## Crystals of three elements and their computed mean nearest-neighbour distance and density

I calculated the mean nearest-neighbour distance and density of 17 crystals of three elements with SevenNet-0, using SevenNet, and put the results in the table below. I didn't compute the mean atomic mass. It is simply worked out from the formula.

```
crystal,mean atomic mass (u),mean nearest-neighbour distance (Å),density (g/cm³)
AuBiTe2 (P3m1),165.3,2.89,7.30
NiPdPb (P4/nmm),124.1,2.71,11.70
LiBiI4 (Imma),120.6,3.05,4.82
Mn3CdTe4 (R3m),98.5,2.76,4.92
Ga5Sb2As3 (R3m),81.7,2.52,5.20
BaCo2As2 (I4/mmm),81.0,2.55,6.73
Cd7HgS8 (Cm),77.7,2.58,4.89
Mg3BiAs (Pmm2),71.4,2.74,4.27
Y3ScCu4 (Im-3m),70.7,2.97,5.85
Si3Ge4Sn (R3m),61.7,2.46,4.35
GaIn3N4 (Pm),58.8,2.07,6.53
In2CdO4 (spinel),58.0,2.22,6.64
Al3CoRh2 (P-3m1),57.6,2.54,7.35
TiV4Si3 (I4/mcm),42.0,2.46,5.19
CdTiO3 (R-3),41.7,1.96,5.63
Na4IrO4 (I4/m),38.7,2.11,4.51
HfTi3O8 (C222),37.5,1.96,5.03
```

I see a tendency for a higher mean atomic mass to come with a larger mean nearest-neighbour distance, with a few entries that don't follow it. One case that doesn't fit is NiPdPb compared with Y3ScCu4. The mean atomic mass of NiPdPb is 124.1 u and that of Y3ScCu4 is 70.7 u, but the mean nearest-neighbour distance of NiPdPb (2.71 Å) is smaller than the 2.97 Å of Y3ScCu4. Likewise, Ga5Sb2As3 has a higher mean atomic mass than Mg3BiAs (81.7 u compared with 71.4 u), and still its mean nearest-neighbour distance is smaller, at 2.52 Å compared with 2.74 Å. I find almost equal mean atomic mass values for TiV4Si3 and CdTiO3, 42.0 u and 41.7 u, but a clear gap in the mean nearest-neighbour distance, 2.46 Å against 1.96 Å.